For this part of the work we calculated the electron affinity and ionisation energy of 9 sheets that contain bismuth, using HSEsol as implemented in VASP 6.6.1, and the results are collected in the table below. The geometries entering these calculations come from an earlier relaxation with PBEsol.

```
crystal      electron affinity (eV)  ionisation energy (eV)
Bi4Sb2S9                      5.178                     6.4
BiSbS3                        5.161                     6.4
BiSBr                         5.124                     7.3
Bi4Sb2Te4S5                   4.778                     5.8
ZnBi2S4                       4.691                     6.5
Bi2Te2Se                      4.536                     5.9
Bi4Sb2Te9                     4.351                     5.5
Bi2S3                         4.294                     6.4
BiBr3                         4.069                     7.9
```

As far as this table shows, the electron affinity and the ionisation energy vary independently of each other. On average, the electron affinity is 4.871 eV among the 6 crystals that contain sulfur, compared with 4.319 eV among the rest of the table. The largest electron affinity in the table belongs to Bi4Sb2S9 (5.178 eV), and the smallest to BiBr3 (4.069 eV).